### Gold vacancies: defect formation energy and maximum shift of a host atom

Using VASP and PBEsol, we calculated the defect formation energy and maximum shift of a host atom of 9 gold vacancies, and the table that follows lists them for each crystal.

| crystal | crystal structure | defect | defect formation energy (eV) | max. shift of a host atom (Å) |
|---|---|---|---|---|
| Ag2AuSn | P4/mmm | Au vacancy, cell of 31 atoms | 0.6 | 0.07 |
| Au2S3I | R-3m | Au vacancy (6-fold site), cell of 23 atoms | -0.3 | 2.92 |
| AuPd | R-3m | Au vacancy, −0.5% biaxial strain in the (0001) plane, cell of 31 atoms | 1.2 | 0.07 |
| Au2Bi | cubic Laves | Au vacancy, cell of 23 atoms | 0.8 | 0.11 |
| Nb3Au | Pm-3n | Au vacancy, cell of 31 atoms | 3.7 | 0.07 |
| Ag3Au5 | I4/mmm | Au vacancy (next to 4 Ag and 8 Au), cell of 31 atoms | 0.9 | 0.09 |
| YAuSn | P6_3mc | Au vacancy, cell of 35 atoms | 1.7 | 0.11 |
| AlAuO2 | R-3m | Au vacancy, cell of 27 atoms | 0.1 | 0.07 |
| RbAuSe | Cmcm | Au vacancy, +1.5% biaxial strain in the (001) plane, cell of 23 atoms | 1.0 | 0.35 |

For this set of crystals, the defect formation energy neither rises nor falls in any recognisable way with the maximum shift of a host atom. The defect formation energy is highest for the Au vacancy in Nb3Au, at 3.7 eV, and lowest for the Au vacancy in Au2S3I, at -0.3 eV.

Each defect is neutral, and its energy is given relative to atoms exchanged with the pure elements.